Values of volume per atom and density were calculated for 13 crystals of three elements using MACE-MPA-0 in MACE and are tabulated here. Mean atomic masses are taken from the chemical formulas, not from the calculations.

```
crystal	mean atomic mass (u)	volume per atom (Å³)	density (g/cm³)
K4I2O (I4/mmm)	60.9	35.98	2.81
Sn2SbCl (R-3m)	98.7	30.60	5.35
SrPtSb3 (I4mm)	129.6	27.83	7.73
BaCu2Se2 (I4/mmm)	84.5	22.37	6.27
Ca3GeO (Imma)	41.8	21.73	3.19
Rh3Pb2Se2 (R-3m)	125.9	20.63	10.13
Al2BP3 (P3m1)	26.3	17.85	2.44
LiPtSi (half-Heusler)	76.7	15.58	8.17
ScNi2Si2 (I4/mmm)	43.7	13.98	5.19
NbMnP (Pnma)	59.6	13.19	7.50
CrPdO2 (R-3m)	47.6	12.03	6.57
Ni2SiO4 (spinel)	29.9	9.63	5.16
CrHO2 (Pnma)	21.3	8.39	4.20
```

Crystals with a larger volume per atom tend to have a higher mean atomic mass as well, though not without exception. One exception is K4I2O compared with Rh3Pb2Se2. Its volume per atom of 35.98 Å³ exceeds the 20.63 Å³ of Rh3Pb2Se2, while its mean atomic mass of 60.9 u is lower than the 125.9 u of Rh3Pb2Se2. Splitting the table, the 3 crystals that contain silicon give a mean volume per atom of 13.06 Å³ and the others a mean of 21.06 Å³. K4I2O shows the largest volume per atom in the table (35.98 Å³). The smallest volume per atom belongs to CrHO2 (8.39 Å³).